### Table of minimum direct gaps for crystals of space group R3m

Values of minimum direct gaps for 20 crystals of space group R3m are given below. They were computed with SIESTA using LDA. The calculations use structures previously relaxed with r2SCAN. The column for mean atomic mass is computed from the formula alone.

```
crystal,minimum direct gap (eV),mean atomic mass (u)
Al2Ga3Sb5,0.18,87
Ga4CdAs4S,0.25,72
CuSiAsS,0.29,50
SnPb4TeS4,0.29,120
GeSnSeS,0.39,76
Al3GaSb4,0.54,80
ZnCdTeSe,0.60,96
Al2Ga3As5,0.74,64
AlGa6As5P2,0.75,63
GaAlAs2,0.82,62
CdPbTeS,0.83,120
Al3In2As2P3,0.99,55
Ge2SnN4,1.04,46
AlInP2,1.42,51
Ge2SiN4,1.80,33
Sc2Al2In3N7,1.99,42
ScInO3,2.11,42
ZnS,2.24,49
Si6SnC7,2.35,27
Al2Ga3N5,2.61,33
```

Minimum direct gap ranges from 0.18 eV for Al2Ga3Sb5 to 2.61 eV for Al2Ga3N5. Crystals with a larger minimum direct gap tend to have a lower mean atomic mass. CdPbTeS departs from the tendency relative to CuSiAsS: minimum direct gap 0.83 eV against 0.29 eV, mean atomic mass 120 u against 50 u. Its mean atomic mass is thus higher although its minimum direct gap is larger. Mean minimum direct gap: 1.86 eV for the 4 crystals that contain nitrogen, 0.92 eV for the rest. For GaAlAs2 and CdPbTeS, minimum direct gap is nearly the same, 0.82 eV and 0.83 eV. Mean atomic mass, at 62 u and 120 u, is clearly different.